### Calculated mean nearest-neighbour distance and formation energy for crystals of four elements

Each row gives one of 18 crystals of four elements, with the mean nearest-neighbour distance and formation energy calculated with PBEsol in GPAW 26.7.0.

```
crystal,mean nearest-neighbour distance (Å),formation energy (eV/atom)
Si2SnPbC2 (Cm),2.09,0.403
Si2Ge3SnC6 (Cm),1.93,0.288
MnFeCoNi (Pmmm),2.45,0.044
HfTiSi2C4 (P3m1),1.95,-0.023
LiNi3Cu3Ge (Amm2),2.48,-0.102
AlB2AsP2 (Imm2),2.08,-0.165
Hf2CoCuSn2 (P3m1),2.61,-0.453
SnPbSeS (P4/mmm),2.96,-0.487
TaNb3As2P2 (Cm),2.54,-0.903
Ta2Nb4AsP5 (Cm),2.52,-1.017
ZrTi2Nb3N6 (P3m1),2.16,-1.559
HfTi3Nb2N6 (P4/mmm),2.11,-1.653
Ba2NiPtO6 (P3m1),2.08,-1.660
AlAgGe2O6 (R-3),1.96,-1.741
CaTi2PbO6 (P4/mmm),2.10,-2.755
SrTi2PbO6 (I4mm),2.04,-2.795
NaScSi2O6 (C2/c),1.75,-2.930
SrHf2PbO6 (Fm-3m),2.23,-2.949
```

Of the crystals listed, Si2SnPbC2 has the highest formation energy, at 0.403 eV/atom, and SrHf2PbO6 the lowest, at -2.949 eV/atom. No clear link between the formation energy and the mean nearest-neighbour distance appears in these data. For the 6 crystals that contain oxygen, the mean formation energy comes to -2.472 eV/atom. For the others it comes to -0.469 eV/atom.